### Ionisation energy and electron affinity of films that contain arsenic

Using HSE06@PBE in GPAW 26.7.0, the ionisation energy and electron affinity were calculated for 10 films that contain arsenic, and the results are tabulated below. Before the calculations, the structures were relaxed using PBEsol.

| crystal | crystal structure | film | ionisation energy (eV) | electron affinity (eV) |
|---|---|---|---|---|
| CdAs(010) | Pbca | 7.8 Å | 4.91 | 3.67 |
| Al3InAs4(010) | Cm | 6.1 Å | 5.63 | 4.71 |
| Al3AsP2(010) | Imm2 | 5.9 Å | 5.79 | 4.97 |
| BaGa2As2(010) | P2_1/c | 14.8 Å | 3.82 | 2.40 |
| Al2In3As2P3(010) | Cm | 6.1 Å | 5.65 | 4.53 |
| Ga3SbAs2(100) | C2 | 18.5 Å | 5.03 | 3.83 |
| Ga4Sb2AsP(010) | Cm | 6.2 Å | 5.17 | 4.60 |
| Al5As4P(100) | I-4 | 4.5 Å | 5.98 | 4.71 |
| GaAs(110) | zinc blende | 8.0 Å | 5.31 | 3.74 |
| In2SbAs(110) | – | 9 Å, Sb at the surface | 4.74 | 3.55 |

The electron affinity and the ionisation energy broadly move together: crystals with a larger electron affinity generally have a higher ionisation energy. Al3InAs4(010) and Al2In3As2P3(010) run against this: Al3InAs4(010) has the larger electron affinity (4.71 eV against 4.53 eV), yet its ionisation energy is lower, 5.63 eV against 5.65 eV.

Of all the entries, Al5As4P(100) has the highest ionisation energy, at 5.98 eV. The lowest ionisation energy, 3.82 eV, is found for BaGa2As2(010). Of the entries, 4 contain aluminium. Their mean ionisation energy is 5.76 eV, compared with 4.83 eV for the others.